This table lists formation energy, isotopically pure lattice thermal conductivity at 300 K and volume per atom for 6 crystals that contain aluminium. All values were calculated with PBEsol in VASP.

| crystal | structure | formation energy (eV/atom) | lattice thermal conductivity at 300 K, single isotopes (W/(m K)) | volume per atom (Å³) |
|---|---|---|---|---|
| AlGa3Bi2As2 | Cmm2 | -0.0788 | 9.60 | 27.01 |
| LiAlC2O6 | R-3 | -2.0441 | 9.61 | 8.69 |
| AlN | R3m | -1.5064 | 207.65 | 10.48 |
| Al4As3N | I-42m | -0.5672 | 27.72 | 18.88 |
| AlGa2InP4 | P-4m2 | -0.3793 | 32.22 | 21.43 |
| AlGaInP3 | Imm2 | -0.3750 | 32.28 | 21.87 |

The crystals keep their order whether they are sorted by volume per atom or by formation energy. The formation energy ranges from -2.0441 eV/atom for LiAlC2O6 to -0.0788 eV/atom for AlGa3Bi2As2. The 3 crystals that contain gallium have a mean formation energy of -0.2777 eV/atom. The others have a mean of -1.3726 eV/atom.